The following table contains calculated change in volume per atom and distance to the site's neighbours for 9 point defects in crystals that contain nitrogen. All calculations used PET-OMat-S and were run in UPET 0.3.1.

```
crystal     crystal structure                      defect  change in volume (%)  mean distance to neighbours (Å)
TaN                  P6_3/mmc                       25% S                  10.0                            2.529
ZrTiCN                   P4mm  Cl-doped, cell of 32 atoms                   2.8                            2.483
Ta2NbN3                   P-6  Bi-doped, cell of 36 atoms                   1.8                            2.285
ZrHf2Ti2N5             I4/mmm                       20% O                   0.1                            2.265
NbVN2                    Pmm2  Ni-doped, cell of 32 atoms                   0.4                            2.228
VMoN2                    P3m1                    12.5% Fe                   0.2                            2.129
Al5GaN6                  P3m1  Ge-doped, cell of 48 atoms                  -0.4                            1.896
ScAlN2                     Cm  Ge-doped, cell of 36 atoms                   0.6                            1.875
Ge2SnN4                P2_1/m  Si-doped, cell of 28 atoms                  -1.5                            1.770
```

- The distance to the site's neighbours and the change in volume per atom are positively correlated in this set, in that a larger distance to the site's neighbours usually goes together with a larger change in volume per atom.
- The trend does not hold for ZrHf2Ti2N5 with 20% O and Ge-doped ScAlN2. The distance to the site's neighbours is larger for ZrHf2Ti2N5 with 20% O (2.265 Å) than for Ge-doped ScAlN2 (1.875 Å), but the change in volume per atom of ZrHf2Ti2N5 with 20% O, 0.1 %, is smaller than the 0.6 % of Ge-doped ScAlN2.
- TaN with 25% S shows the largest distance to the site's neighbours of all entries, 2.529 Å. At the other end of the range lies Si-doped Ge2SnN4, with 1.770 Å.